For 7 point defects in crystals that contain nitrogen I computed the distance to the site's neighbours and change in volume per atom with PET-MAD-S 1.6 in UPET 0.3.1, and the results are collected in the table below.

```
crystal    crystal structure                      defect  mean distance to neighbours (Å)  change in volume (%)
TiWN2                   P3m1                     6.25% O                           2.1071                  0.02
TiTaNb2N4               P3m1  Zr-doped, cell of 32 atoms                           2.2328                  0.84
NbN                NiAs type  As-doped, cell of 36 atoms                           2.4113                  3.63
MoN                 P6_3/mmc                    6.25% Na                           2.2776                  0.49
GaIn3N4                P-43m  Pb-doped, cell of 32 atoms                           2.1999                  0.81
Ga2PN                   P3m1                    12.5% Si                           1.7896                 -1.07
ZrTa2N3                P-6m2                    16.7% Cl                           2.8413                  9.60
```

There is a general tendency for the distance to the site's neighbours to be larger where the change in volume per atom is larger, with some exceptions. This does not hold for Zr-doped TiTaNb2N4 and MoN with 6.25% Na: the change in volume per atom of Zr-doped TiTaNb2N4 is larger (0.84 % compared with 0.49 %), but its distance to the site's neighbours is smaller, 2.2328 Å against 2.2776 Å. Looking at the change in volume per atom, the extremes are ZrTa2N3 with 16.7% Cl at 9.60 % and Ga2PN with 12.5% Si at -1.07 %.